What the table holds is the change in volume per atom, density of states near the Fermi level and substitution energy of 11 point defects in crystals that contain silicon, and every value comes from a PBE calculation run in the unnamed plane-wave code.

```
crystal     crystal structure                      defect  change in volume (%)  DOS within 0.4 eV of the Fermi level (states/eV per atom)  substitution energy (eV)
Si5Sn3                    R3m  Al-doped, cell of 32 atoms                −1.261                                                      0.114                       0.2
Pt3IrSi4                   Pm  Mn-doped, cell of 32 atoms                −0.890                                                      0.247                       0.6
Co4NiSi10                R-3m  Ge-doped, cell of 45 atoms                 0.559                                                      0.292                       0.6
Si2GeC                   P3m1   N-doped, cell of 36 atoms                 0.587                                                      0.212                       0.0
CoPtSi2                Pmc2_1  Cu-doped, cell of 32 atoms                 0.752                                                      0.270                       1.3
PdSi                     Pnma   C-doped, cell of 32 atoms                 0.912                                                      0.303                       3.5
CoSi2                fluorite  Ge-doped, cell of 24 atoms                 0.990                                                      0.368                       0.7
Ti3VSi2Ge2               Pmmm  In-doped, cell of 32 atoms                 1.200                                                      0.705                       1.3
NiPtSi2                Pmn2_1  Pd-doped, cell of 32 atoms                 1.231                                                      0.298                      −0.1
WSiC2                  P6_3mc  Ga-doped, cell of 32 atoms                 1.516                                                      0.381                       1.1
BaSrSi4                 P-3m1  In-doped, cell of 24 atoms                 2.583                                                      0.330                       0.4
```

Of all the crystals here, In-doped Ti3VSi2Ge2 gives the highest density of states near the Fermi level, 0.705 states/eV per atom, and Al-doped Si5Sn3 the lowest density of states near the Fermi level, 0.114 states/eV per atom. Broadly, crystals with a higher density of states near the Fermi level also have a larger change in volume per atom, though not every pair follows this. Take In-doped Ti3VSi2Ge2 and In-doped BaSrSi4, though. The density of states near the Fermi level of In-doped Ti3VSi2Ge2 is higher, 0.705 states/eV per atom to 0.330 states/eV per atom, but its change in volume per atom, at 1.200 %, is smaller than the 2.583 % of In-doped BaSrSi4.

The defects are neutral, and their energies are for atoms exchanged with the pure elements.